Calculations with rSCAN in VASP gave the band gaps listed here. The table holds 9 crystals that contain zinc. The atomic positions and cells were first relaxed with HSE06. Note on the mass column: it is taken from the formula, not from the calculations.

```
crystal	structure	band gap (eV)	mean atomic mass (u)
ZnSnAs2	I-42d	0.28	83
Zn2PbO4	Cmmm	0.39	57
ZnCd2Se3	I2_12_12_1	0.58	88
ZnSe	P6_222	1.17	72
ZnSnP2	I-42d	1.25	62
Zn2SnO4	Cmmm	1.31	45
Zn2Cu4SiGeS8	C2	1.35	46
Zn2SiSnP4	I-4	1.57	50
ZnAl4As4Se	R3m	1.81	55
```

The largest band gap in the table belongs to ZnAl4As4Se. The smallest belongs to ZnSnAs2. Crystals with a higher mean atomic mass mostly have a smaller band gap. Compare ZnAl4As4Se with Zn2SnO4. ZnAl4As4Se has the higher mean atomic mass: 55 u against 45 u. Its band gap is larger, though: 1.81 eV against 1.31 eV. ZnSe and Zn2PbO4 are another exception. The mean atomic mass of ZnSe is higher, 72 u against 57 u. Yet its band gap is larger: 1.17 eV against 0.39 eV.

These calculations do not show whether all of these crystals can be made. Some exist only on paper.